# Minimum direct gap, mean nearest-neighbour distance and formation energy for a set of crystals that contain gallium

Here you will find 12 crystals that contain gallium, each with its minimum direct gap, mean nearest-neighbour distance and formation energy. None of these values are measured. They come from PBE calculations run in SIESTA.

| crystal | structure | minimum direct gap (eV) | mean nearest-neighbour distance (Å) | formation energy (eV/atom) |
|---|---|---|---|---|
| Al6GaSb7 | I-4m2 | 1.0 | 2.7020 | −0.191 |
| Ga4Te3S | Cmmm | 0.2 | 2.7678 | −0.311 |
| AlGaIn2P4 | P3m1 | 0.7 | 2.4636 | −0.344 |
| Ga4AsP3 | Amm2 | 1.1 | 2.4105 | −0.397 |
| Al3Ga2In2P7 | I-4m2 | 1.6 | 2.4299 | −0.444 |
| YGa2N3 | Immm | 0.6 | 2.1609 | −0.660 |
| LiGaTeS | Aem2 | 0.8 | 2.4643 | −0.783 |
| Y3GaN4 | P-43m | 0.4 | 2.1506 | −1.276 |
| Y2Sc3Ga2N7 | Imm2 | 0.9 | 2.2273 | −1.435 |
| Li2AlGaO4 | C2/m | 4.6 | 2.0036 | −2.368 |
| Sc2Ga2SiO8 | C2/m | 3.0 | 1.8685 | −2.646 |
| ScGaO3 | P6_3/mmc | 2.7 | 1.9974 | −2.718 |

As a rule, the mean nearest-neighbour distance is larger where the formation energy is higher. This is a tendency, not a strict law. Compare Ga4AsP3 with LiGaTeS. Although Ga4AsP3 has the higher formation energy (−0.397 eV/atom, against −0.783 eV/atom), its mean nearest-neighbour distance of 2.4105 Å is smaller than the 2.4643 Å of LiGaTeS. The largest mean nearest-neighbour distance here is that of Ga4Te3S, 2.7678 Å, and the smallest is that of Sc2Ga2SiO8, 1.8685 Å.